Each row is one of 13 crystals of two elements, with its volume per atom and density as calculated with PBE in VASP.

```json
[
  {"crystal": "BeSe2 (Ibam)", "volume per atom (Å³)": 20.39, "density (g/cm³)": 4.53},
  {"crystal": "SrHf (R-3m)", "volume per atom (Å³)": 30.39, "density (g/cm³)": 7.27},
  {"crystal": "PtS2 (rutile)", "volume per atom (Å³)": 18.91, "density (g/cm³)": 7.59},
  {"crystal": "Ga2P (P6/mmm)", "volume per atom (Å³)": 18.13, "density (g/cm³)": 5.20},
  {"crystal": "LiCl (wurtzite)", "volume per atom (Å³)": 20.95, "density (g/cm³)": 1.68},
  {"crystal": "Be3Te4 (R-3m)", "volume per atom (Å³)": 23.69, "density (g/cm³)": 5.38},
  {"crystal": "AlCu2 (P-6m2)", "volume per atom (Å³)": 13.24, "density (g/cm³)": 6.44},
  {"crystal": "CdGe3 (I4/mmm)", "volume per atom (Å³)": 20.71, "density (g/cm³)": 6.62},
  {"crystal": "W5C (P-6m2)", "volume per atom (Å³)": 14.62, "density (g/cm³)": 17.63},
  {"crystal": "GeBi2 (rutile)", "volume per atom (Å³)": 33.33, "density (g/cm³)": 8.15},
  {"crystal": "Ge2F (Fmmm)", "volume per atom (Å³)": 15.80, "density (g/cm³)": 5.75},
  {"crystal": "Al2Rh (P4/mmm)", "volume per atom (Å³)": 16.98, "density (g/cm³)": 5.11},
  {"crystal": "Ag2Pd (rutile)", "volume per atom (Å³)": 24.07, "density (g/cm³)": 7.41}
]
```

Knowing the volume per atom of one of these crystals wouldn't let us guess its density with any confidence. Divide the mean atomic mass by the volume per atom and you have the density. In u and Å³, a factor of 1.6605 turns that into g/cm³. Of all the crystals here, W5C gives the highest density, 17.63 g/cm³, and LiCl the lowest density, 1.68 g/cm³.